The table lists the gap between filled and empty levels and maximum atomic spin moment of 13 point defects in crystals that contain oxygen, as calculated with BLYP in SIESTA 5.4.2. Prior to the calculations, each crystal structure had been relaxed with PBEsol.

<table>
<tr><th>crystal</th><th>crystal structure</th><th>defect</th><th>gap between filled and empty levels (eV)</th><th>max. spin moment of an atom (μB)</th></tr>
<tr><td>BaAlBO3F2</td><td>P-62c</td><td>K-doped, cell of 48 atoms</td><td>0.000</td><td>0.07</td></tr>
<tr><td>LiAlO2</td><td>P4_12_12</td><td>Al interstitial, cell of 33 atoms</td><td>0.460</td><td>0.17</td></tr>
<tr><td>Ba3Hf2TiO9</td><td>P-3m1</td><td>Ba vacancy (site 1 of 2), cell of 29 atoms</td><td>0.000</td><td>0.28</td></tr>
<tr><td>AlGa2InO6</td><td>R3</td><td>Ga vacancy (site 1 of 2), cell of 39 atoms</td><td>0.000</td><td>0.41</td></tr>
<tr><td>TaNbO5</td><td>Pmc2_1</td><td>Ru-doped, cell of 28 atoms</td><td>0.100</td><td>0.56</td></tr>
<tr><td>Ba3HfTi2O9</td><td>Cmm2</td><td>P-doped, cell of 30 atoms</td><td>0.197</td><td>0.56</td></tr>
<tr><td>HfSi2GeO8</td><td>I-4</td><td>Si vacancy (site 1 of 2), cell of 23 atoms</td><td>0.600</td><td>0.69</td></tr>
<tr><td>HfSiO4</td><td>I4_1/amd</td><td>Nb-doped, cell of 36 atoms</td><td>0.748</td><td>0.75</td></tr>
<tr><td>LiHf2BiO6</td><td>R3</td><td>Ni-doped, cell of 40 atoms</td><td>0.000</td><td>1.02</td></tr>
<tr><td>Li2TiSiO5</td><td>P4/nmm</td><td>Li-on-Ti antisite, cell of 36 atoms</td><td>0.034</td><td>1.23</td></tr>
<tr><td>GeNi2O4</td><td>spinel</td><td>Ga-doped, cell of 28 atoms</td><td>0.000</td><td>1.51</td></tr>
<tr><td>MgCoGeO4</td><td>Imma</td><td>Mg-on-Co antisite, cell of 28 atoms</td><td>0.644</td><td>2.53</td></tr>
<tr><td>BaMnO3</td><td>P6_3/mmc</td><td>Ba vacancy (site 1 of 2), cell of 39 atoms</td><td>0.000</td><td>2.58</td></tr>
</table>

Although the maximum atomic spin moment of the Mg-on-Co antisite in MgCoGeO4 (2.53 μB) is close to that of the Ba vacancy in BaMnO3 (2.58 μB), their gap between filled and empty levels differs clearly: 0.644 eV against 0.000 eV. There is no clear tendency linking the gap between filled and empty levels to the maximum atomic spin moment here. Averaged over the 3 crystals that contain silicon, the gap between filled and empty levels is 0.461 eV. For the remaining crystals the mean is 0.140 eV.